Below are 6 crystals of space group P31m that contain carbon, each with its Poisson's ratio, Young's modulus, lattice parameter c and band gap as calculated with PBEsol in the unnamed plane-wave code.

| crystal | Poisson's ratio | Young's modulus (GPa) | c (Å) | band gap (eV) |
|---|---|---|---|---|
| Si3Ge2PbC6 | 0.1948 | 339.9 | 5.31 | 1.7 |
| Si3GePb2C6 | 0.2133 | 285.5 | 5.47 | 1.2 |
| Si2SnC | 0.2413 | 171.8 | 6.09 | 0.2 |
| Ta5NbC3 | 0.2717 | 365.4 | 4.93 | 0.0 |
| Hf5NbC3 | 0.3430 | 141.1 | 5.21 | 0.0 |
| NbV5C3 | 0.3435 | 216.8 | 4.57 | 0.0 |

The highest Poisson's ratio belongs to NbV5C3 (0.3435), the lowest to Si3Ge2PbC6 (0.1948). Where the band gap is larger, the Poisson's ratio is mostly lower. Among the 3 crystals that contain niobium, the mean Poisson's ratio is 0.3194, against 0.2165 for all other entries.